Here are calculated values for 10 films that contain aluminium, covering work function and mean nearest-neighbour distance, obtained with PBE using SIESTA.

```
crystal	crystal structure	film	work function (eV)	mean nearest-neighbour distance (Å)
MgZnAlCu(001)	–	7 Å, Zn at the surface	3.21	2.5307
Li2AlAg(110)	F-43m	6.6 Å	3.43	2.6598
MgAl2(0001)	–	7 Å, Al at the surface	3.85	2.9604
Ta5Al4Ni6(110)	–	11 Å, Al at the surface	4.02	2.5344
TiAlCoIr(110)	–	8 Å, Ti at the surface	4.14	2.5132
AlRu2Ge2(001)	–	7 Å, Ge at the surface	4.32	2.6024
AlNi2As(100)	Pmn2_1	7.0 Å	4.39	2.3514
AlNi(110)	–	8 Å, Al at the surface	4.54	2.4520
AlCo(110)	–	8 Å, Al at the surface	4.69	2.4348
Al4P2S3(11-20)	–	8 Å, S at the surface	5.40	2.3127
```

- The mean nearest-neighbour distance and the work function broadly run against each other here: where the first is larger, the second is usually smaller.
- This does not hold for MgAl2(0001) and MgZnAlCu(001): the mean nearest-neighbour distance of MgAl2(0001) is larger (2.9604 Å compared with 2.5307 Å), but its work function is larger, 3.85 eV against 3.21 eV.
- Despite a very similar mean nearest-neighbour distance, 2.5307 Å and 2.5132 Å, the work function of MgZnAlCu(001) (3.21 eV) is clearly different from that of TiAlCoIr(110) (4.14 eV).
- The work function spans from 3.21 eV for MgZnAlCu(001) up to 5.40 eV for Al4P2S3(11-20).